Project table of crystals that contain arsenic with mean nearest-neighbour distance, minimum optical phonon frequency and maximum zone-centre phonon frequency without LO shift

For this entry we calculated the mean nearest-neighbour distance, minimum optical phonon frequency and maximum zone-centre phonon frequency without LO shift of 9 crystals that contain arsenic, using PBEsol as implemented in VASP.

| crystal | structure | mean nearest-neighbour distance (Å) | min. optical phonon at Γ (cm⁻¹) | max. phonon at Γ, no LO shift (cm⁻¹) |
|---|---|---|---|---|
| NaAs | P4/mmm | 2.9638 | 138 | 220.3 |
| Ga5Sb4As | I-4 | 2.5536 | 68 | 242.1 |
| In3AsP2 | P3m1 | 2.5594 | 43 | 320.6 |
| AlTlAsP | Pmm2 | 2.4661 | 58 | 399.2 |
| Ru2BiAsO6 | R3 | 2.0349 | 87 | 599.5 |
| RuAsN | Pmn2_1 | 1.9679 | 142 | 617.4 |
| AlGa2AsN2 | Imm2 | 2.0088 | 102 | 640.3 |
| Al2B3As2P3 | Imm2 | 2.1042 | 75 | 687.2 |
| B4AsP2N | Amm2 | 1.7898 | 169 | 909.1 |

There is a rough trend in the table: a larger mean nearest-neighbour distance mostly comes with a lower maximum zone-centre phonon frequency without LO shift. For Al2B3As2P3 and RuAsN the rule breaks down. The mean nearest-neighbour distance is 2.1042 Å for Al2B3As2P3 and 1.9679 Å for RuAsN, while the maximum zone-centre phonon frequency without LO shift is 687.2 cm⁻¹ for Al2B3As2P3 and 617.4 cm⁻¹ for RuAsN, so the maximum zone-centre phonon frequency without LO shift of Al2B3As2P3 is higher.

Averaged over the 3 crystals that contain nitrogen, the maximum zone-centre phonon frequency without LO shift is 722.3 cm⁻¹, compared with 411.5 cm⁻¹ for the remaining ones. The highest maximum zone-centre phonon frequency without LO shift belongs to B4AsP2N, with 909.1 cm⁻¹, and the lowest maximum zone-centre phonon frequency without LO shift to NaAs, with 220.3 cm⁻¹.